**Crystals of three elements: minimum direct gap and effective electron mass**

FLEUR was used to calculate the minimum direct gap and effective electron mass of 8 crystals of three elements with PW91, and the results were entered in the table. The crystal structures had been relaxed beforehand with LDA. The mean atomic mass was not a calculated result. It followed directly from the chemical formula.

<table>
<tr><th>crystal</th><th>minimum direct gap (eV)</th><th>mean atomic mass (u)</th><th>electron mass (mₑ)</th></tr>
<tr><td>La2I3Br3 (Amm2)</td><td>1.85</td><td>112</td><td>1.125</td></tr>
<tr><td>KMgSb (P4/nmm)</td><td>1.38</td><td>62</td><td>0.281</td></tr>
<tr><td>TiPbO4 (Cmmm)</td><td>0.93</td><td>53</td><td>0.293</td></tr>
<tr><td>AlAgO2 (R-3m)</td><td>2.25</td><td>42</td><td>0.318</td></tr>
<tr><td>Al3AsP2 (P3m1)</td><td>2.49</td><td>36</td><td>0.323</td></tr>
<tr><td>LiGaO2 (P4/mmm)</td><td>1.65</td><td>27</td><td>0.206</td></tr>
<tr><td>NaAlO2 (R-3m)</td><td>5.41</td><td>20</td><td>0.408</td></tr>
<tr><td>LiAlO2 (R-3m)</td><td>7.00</td><td>16</td><td>0.543</td></tr>
</table>

A larger minimum direct gap mostly went together with a larger effective electron mass. An exception was Al3AsP2: its minimum direct gap of 2.49 eV was larger than the 1.85 eV of La2I3Br3, yet its effective electron mass, 0.323 mₑ, was smaller than that of La2I3Br3, 1.125 mₑ. Of the crystals listed, La2I3Br3 had the largest effective electron mass, 1.125 mₑ, and LiGaO2 had the smallest effective electron mass, 0.206 mₑ.